Using SIESTA at the PW91 level, we calculated the minimum direct gap and volume per atom of 14 crystals that contain rubidium. The values are listed below. The mean atomic mass needs no calculation, since it follows from the formula alone.

```
crystal	structure	minimum direct gap (eV)	mean atomic mass (u)	volume per atom (Å³)
RbAuSe	Cmcm	2.0	120.5	33.58
Cs5RbBr6	P2/m	4.4	102.5	40.29
Rb2Se	antifluorite	2.3	83.3	42.74
Cs2Rb2Se3S3	Cm	1.0	77.0	35.65
Rb2Ti2Au2PN3	Fmm2	0.9	73.4	24.61
Rb2S	antifluorite	2.4	67.7	39.54
RbAgCl2	P-3m1	2.7	66.1	28.30
Rb2HgF4	I4/mmm	3.5	63.9	21.35
Rb4AgCl5	Immm	2.9	62.7	32.68
CsRbCd2F6	Fm-3m	3.3	55.7	18.48
RbF	rock salt	5.6	52.2	23.33
RbKCl2	P4/mmm	5.0	48.9	35.35
Rb2Ti2Cu2PN3	Fmm2	1.0	46.7	19.12
RbNbO3	Amm2	3.1	45.3	14.11
```

The volume per atom ranges from 14.11 Å³ for RbNbO3 to 42.74 Å³ for Rb2Se. On the whole, the volume per atom is larger where the mean atomic mass is higher. Compare Rb2Ti2Au2PN3 with RbKCl2: Rb2Ti2Au2PN3 has the higher mean atomic mass (73.4 u against 48.9 u) but the smaller volume per atom (24.61 Å³ against 35.35 Å³). The 3 crystals that contain fluorine have a mean volume per atom of 21.05 Å³, compared with 31.45 Å³ for the others.

Some of the crystals considered here are hypothetical, and calculations of this sort do not reveal which of them could be made.